**Calculated band gap, effective hole mass and effective electron mass for crystals that contain germanium**

I calculated the band gap, effective hole mass and effective electron mass of 8 crystals that contain germanium with r2SCAN, using VASP, and the table lists the results. The structures used here had been relaxed beforehand with PBEsol, not with the method of the calculations themselves.

| crystal | structure | band gap (eV) | hole mass (mₑ) | electron mass (mₑ) |
|---|---|---|---|---|
| SiGe | Imm2 | 0.6 | 0.161 | 0.257 |
| Si22GeSn | P1 | 0.7 | 0.214 | 0.268 |
| Mg4GeBr4 | P-43m | 1.1 | 0.407 | 0.150 |
| HfGeO4 | Pmn2_1 | 2.7 | 1.740 | 0.385 |
| MgGeN2 | R-3m | 3.0 | 0.685 | 0.404 |
| MgGeO3 | C2/c | 3.3 | 2.012 | 0.374 |
| HfSi2GeO8 | P-1 | 3.5 | 1.562 | 0.505 |
| SiGeO4 | Pmn2_1 | 3.7 | 1.281 | 0.400 |

Where one crystal has a larger effective electron mass than another, its band gap is usually larger too. The tendency does not hold for SiGe and Mg4GeBr4: with 0.257 mₑ the effective electron mass of SiGe is larger than the 0.150 mₑ of Mg4GeBr4, while the band gap of SiGe, 0.6 eV, is smaller than that of Mg4GeBr4, 1.1 eV. The 4 crystals that contain oxygen have a mean band gap of 3.3 eV. The others average 1.4 eV.